Point defects in crystals that contain tellurium: calculated outward shift of the neighbours and density of states near the Fermi level

For 6 point defects in crystals that contain tellurium, the table reports outward shift of the neighbours and density of states near the Fermi level as obtained from calculations with LDA. These calculations were carried out in CP2K.

```
crystal	crystal structure	defect	mean outward shift of neighbours (Å)	DOS within 0.4 eV of the Fermi level (states/eV per atom)
BiSb3Te6	Cm	Bi-on-Sb antisite (site 2 of 3), cell of 30 atoms	0.040	0.17
CdPbTe2	R-3m	Pb-on-Te antisite, cell of 28 atoms	-0.016	0.29
Sn2Te2SeS	P3m1	Te vacancy (site 1 of 2), cell of 23 atoms	0.005	0.37
TiSnTe2S2	P3m1	Ti vacancy, cell of 23 atoms	0.032	0.43
SnTe2	Fd-3m	Sn-on-Te antisite, cell of 24 atoms	0.086	0.49
TiSnTe4	P2/m	Ti-on-Sn antisite, cell of 24 atoms	-0.194	0.55
```

Within this table, the outward shift of the neighbours and the density of states near the Fermi level show no evident correlation. The Sn-on-Te antisite in SnTe2 shows the largest outward shift of the neighbours in the table, with 0.086 Å. The Ti-on-Sn antisite in TiSnTe4 lies at the other end, with -0.194 Å.